The following 6 single layers that contain sulfur are listed with their band gap and ionisation energy, as calculated with TPSS in the program VASP. Before these calculations, the structures were relaxed with a different method, PBE+D3(BJ).

```
crystal  band gap (eV)  ionisation energy (eV)
ZrSnS4           0.362                   6.615
SnSeS            1.019                   6.199
SnS2             1.672                   6.828
WSeS             1.702                   5.388
MoS2             1.796                   5.967
WMoS4            1.814                   5.851
```

The largest band gap in the table belongs to WMoS4 (1.814 eV), the smallest to ZrSnS4 (0.362 eV). The ionisation energy and the band gap broadly move in opposite directions: where the ionisation energy is higher, the band gap is mostly smaller.

One counterexample is SnS2, whose ionisation energy of 6.828 eV is higher than that of ZrSnS4 (6.615 eV), although its band gap, 1.672 eV, is larger than the 0.362 eV of ZrSnS4. A mean band gap of 1.018 eV is found for the 3 crystals that contain tin, against 1.771 eV for all other entries.